### Crystals of space group Pnma compared by maximum zone-centre phonon frequency without LO shift, bulk modulus and Young's modulus

Using SevenNet, the maximum zone-centre phonon frequency without LO shift, bulk modulus and Young's modulus of 10 crystals of space group Pnma were calculated with SevenNet-l3i5. The results are set out in the table below.

```
crystal  max. phonon at Γ, no LO shift (cm⁻¹)  bulk modulus (GPa)  Young's modulus (GPa)
Na2HIO                                3688.54                  11                   12.2
CuAsO                                  578.69                  61                   44.6
Sc2SnO5                                834.31                  83                   82.8
PtSi                                   362.36                 156                   87.5
In2SnO5                                819.76                  94                  106.2
NbReP                                  377.85                 283                  141.1
Al2SnO5                                951.02                 126                  145.1
HfTaSi                                 379.17                 151                  156.3
CoReP                                  430.99                 287                  187.1
MgGeO3                                 708.81                 186                  266.7
```

As a rule, though not always, the crystals whose Young's modulus is higher are also those whose bulk modulus is higher. Compare Al2SnO5 with PtSi. The Young's modulus of Al2SnO5 is 145.1 GPa, that of PtSi 87.5 GPa, and yet the bulk modulus of Al2SnO5 (126 GPa) is lower than that of PtSi (156 GPa). The comparison of HfTaSi with NbReP provides a further case. For HfTaSi the Young's modulus is 156.3 GPa, which is higher than the 141.1 GPa found for NbReP, and yet the bulk modulus of HfTaSi, at 151 GPa, is lower than that of NbReP, at 283 GPa. The Young's modulus ranges from 12.2 GPa for Na2HIO to 266.7 GPa for MgGeO3.